Below are 13 crystals that contain cadmium. For each one, unnamed-code calculations at the PBE level give the mean nearest-neighbour distance, minimum optical phonon frequency, maximum zone-centre phonon frequency without LO shift and density shown.

```
crystal     structure  mean nearest-neighbour distance (Å)  min. optical phonon at Γ (cm⁻¹)  max. phonon at Γ, no LO shift (cm⁻¹)  density (g/cm³)
ZnCd2Ag       Heusler                                2.915                               86                                118.82              8.7
CdHg2Te3           C2                                2.740                               17                                172.53              7.3
Cd3Hg3Se5S       P3m1                                2.668                               17                                237.06              6.4
CdSn2Te2Se       P3m1                                3.053                               32                                132.78              6.4
SrCd2As2        P-3m1                                2.843                               59                                156.28              5.8
ZnCdAs4          F222                                2.530                               44                                245.02              5.5
ZnCd2Se2S       I-4m2                                2.536                               49                                256.42              5.0
Mg2CdHgSe4       Pmm2                                2.623                               28                                268.46              4.9
CaCdPF         P4/nmm                                2.549                               50                                311.41              4.5
Be3CdTe2S2        R3m                                2.323                               47                                584.74              4.4
CdSO4          Pmn2_1                                1.624                               62                               1095.55              4.4
Li2CdSiSe4        I-4                                2.421                               57                                393.88              3.9
Li2CdSiS4         I-4                                2.280                               88                                487.63              2.8
```

You can see a tendency for the density to be lower where the maximum zone-centre phonon frequency without LO shift is higher. CdSO4 does not fit this tendency: its maximum zone-centre phonon frequency without LO shift is higher than that of Li2CdSiS4 (1095.55 cm⁻¹ against 487.63 cm⁻¹), yet its density is higher, 4.4 g/cm³ against 2.8 g/cm³. ZnCd2Ag has the highest density in the table, 8.7 g/cm³, and Li2CdSiS4 has the lowest, 2.8 g/cm³.